The table below collects the density and volume per atom for 15 crystals that contain barium, computed with PBE in VASP 6.6.1. As for the mean atomic mass, that's read straight off the formula rather than computed. Measured volumes are usually a little smaller than those from PBE, so its densities are slightly too low.

```
crystal	density (g/cm³)	mean atomic mass (u)	volume per atom (Å³)
BaB5 (P6/mmm)	5.0	31.9	10.7
Ba2CeSnO6 (Fm-3m)	6.4	62.9	16.4
Ba3Al5 (P6_3/mmc)	3.8	68.4	29.6
Ba3AlN3 (P6_3/m)	4.7	68.7	24.4
Ba2O (antifluorite)	5.8	96.9	27.7
Rb3Ba (I4/mmm)	2.0	98.4	83.8
Ba2Al (antifluorite)	3.4	100.5	48.6
Ba4N (Pm-3m)	4.4	112.7	42.3
BaHf3O2 (P6/mmm)	10.9	117.5	17.8
BaTe (P4mm)	5.6	132.5	39.0
CsBa (P4/nmm)	2.7	135.1	83.1
BaHgI4 (P-6)	3.1	140.9	74.3
Ba3Ta (Cu3Au type)	6.1	148.2	40.3
Ba3Pb2 (Pm-3m)	4.6	165.3	59.1
BaTl (zinc blende)	4.5	170.9	62.4
```

On the whole, volume per atom and density pull in opposite directions, in the sense that crystals whose volume per atom is larger mostly have a lower density. Take Ba3Ta and Ba3AlN3, though. The volume per atom of Ba3Ta is larger, 40.3 Å³ to 24.4 Å³, but its density, at 6.1 g/cm³, is higher than the 4.7 g/cm³ of Ba3AlN3. Because density is mean atomic mass over volume per atom, a larger volume can be beaten by heavier atoms. That is what happens for Ba3Ta: its mean atomic mass is 148.2 u, against 68.7 u for Ba3AlN3, so it is the denser of the two. Split the table into the 3 crystals that contain oxygen and the others, and the mean density is 7.7 g/cm³ for the first group and 4.2 g/cm³ for the second.